**Gap between filled and empty levels, defect formation energy and maximum shift of a host atom in point defects in crystals that contain aluminium**

Calculated with PBE in VASP: gap between filled and empty levels, defect formation energy and maximum shift of a host atom of 20 point defects in crystals that contain aluminium.

```
crystal      crystal structure                                                     defect  gap between filled and empty levels (eV)  defect formation energy (eV)  max. shift of a host atom (Å)
CdAl2O4                 spinel                               Al vacancy, cell of 27 atoms                                      0.00                         10.69                            0.3
MgAl2O4                 spinel                                O vacancy, cell of 27 atoms                                      2.58                          6.61                            0.2
AlGaIn2N4                 P3m1                               Ga vacancy, cell of 31 atoms                                      0.00                          6.56                            0.4
Al3GaO6                    R-3                                O vacancy, cell of 39 atoms                                      3.69                          5.56                            0.9
Al5AgS8                  F-43m                 Al vacancy (6-fold site), cell of 27 atoms                                      0.00                          4.98                            0.2
AlInO3                     R32                  O vacancy (2-fold site), cell of 39 atoms                                      1.42                          4.92                            0.3
AlCo2O4                   Imma                        Co-on-Al antisite, cell of 28 atoms                                      0.49                          4.62                            0.0
Al2GaInO6                   Cm  O vacancy (next to 2 Al, 1 Ga and 1 In), cell of 29 atoms                                      2.35                          4.20                            0.3
Al2GaBN4                  Aem2                           N interstitial, cell of 33 atoms                                      0.99                          4.02                            0.6
Zn2Al3InO8                  Cm                  O vacancy (site 8 of 8), cell of 27 atoms                                      1.83                          3.95                            0.3
AlBN2                       Cm                           B interstitial, cell of 33 atoms                                      0.24                          3.35                            1.3
LiAlW2O8                    P2                           W interstitial, cell of 25 atoms                                      0.00                          2.96                            2.7
Al3GaAs2P2                Pmm2           P-on-Al antisite (site 2 of 3), cell of 32 atoms                                      0.07                          2.79                            0.1
Al3In2SbAs4                R3m          Al-on-As antisite (site 3 of 4), cell of 30 atoms                                      0.00                          2.41                            0.2
Al2GaIn3N6                P3m1        N vacancy (next to 1 Al and 3 In), cell of 35 atoms                                      0.00                          1.59                            0.6
AlN                   wurtzite                           O interstitial, cell of 37 atoms                                      3.77                          1.41                            0.5
AlInCu2O4                 Pnnm                               Cu vacancy, cell of 31 atoms                                      0.00                          1.13                            0.1
Al2GaAsP2                   Cm          Ga-on-Al antisite (site 2 of 4), cell of 24 atoms                                      1.46                          0.38                            0.0
Al4As3P                     Cm           P-on-As antisite (site 2 of 4), cell of 32 atoms                                      1.36                         -0.24                            0.1
AlIn5N6                   P3m1          Al-on-In antisite (site 2 of 5), cell of 36 atoms                                      0.10                         -2.76                            0.2
```

Here the gap between filled and empty levels varies without a clear connection to the defect formation energy. The defect formation energy of the O vacancy in MgAl2O4 (6.61 eV) hardly differs from that of the Ga vacancy in AlGaIn2N4 (6.56 eV). Their gap between filled and empty levels, at 2.58 eV and 0.00 eV, differs a good deal.

Each defect is neutral, and its energy counts atoms exchanged with the pure elements.